**Calculated outward shift of the neighbours and maximum shift of a host atom for point defects in crystals that contain germanium**

This table covers outward shift of the neighbours and maximum shift of a host atom for 8 point defects in crystals that contain germanium. The numbers come from calculations. They were run in UPET with PET-MAD-S 1.6.

| crystal | crystal structure | defect | mean outward shift of neighbours (Å) | max. shift of a host atom (Å) |
|---|---|---|---|---|
| Ge5Sn3 | R3m | Ge vacancy (site 4 of 5), cell of 31 atoms | -0.52 | 1.89 |
| SiGe2C | P-4m2 | C-on-Si antisite, cell of 32 atoms | -0.26 | 0.27 |
| GeSb2Te4 | – | Te vacancy (next to 6 Sb), sheet, cell of 27 atoms | -0.19 | 0.42 |
| TiSiGe | Fdd2 | Ge vacancy, cell of 35 atoms | -0.04 | 0.23 |
| ZrTi3Si3Ge | Pm | Si vacancy (site 2 of 3), cell of 31 atoms | -0.02 | 0.15 |
| Si7Ge3 | R3m | Ge-on-Si antisite (site 2 of 7), cell of 40 atoms | 0.04 | 0.04 |
| SnGeSiC | R3m | Ge-on-Si antisite, −2% biaxial strain in the (0001) plane, cell of 28 atoms | 0.05 | 0.06 |
| Ti6SiGe2 | P-62m | Ti-on-Ge antisite, cell of 54 atoms | 0.06 | 0.19 |

The top value of the maximum shift of a host atom belongs to the Ge vacancy in Ge5Sn3: 1.89 Å. The bottom value belongs to the Ge-on-Si antisite in Si7Ge3: 0.04 Å. A larger outward shift of the neighbours mostly goes with a smaller maximum shift of a host atom. The link is not strict. An exception is the Ti-on-Ge antisite in Ti6SiGe2 compared with the Ge-on-Si antisite in Si7Ge3. Its outward shift of the neighbours is larger: 0.06 Å versus 0.04 Å. Its maximum shift of a host atom is larger: 0.19 Å versus 0.04 Å.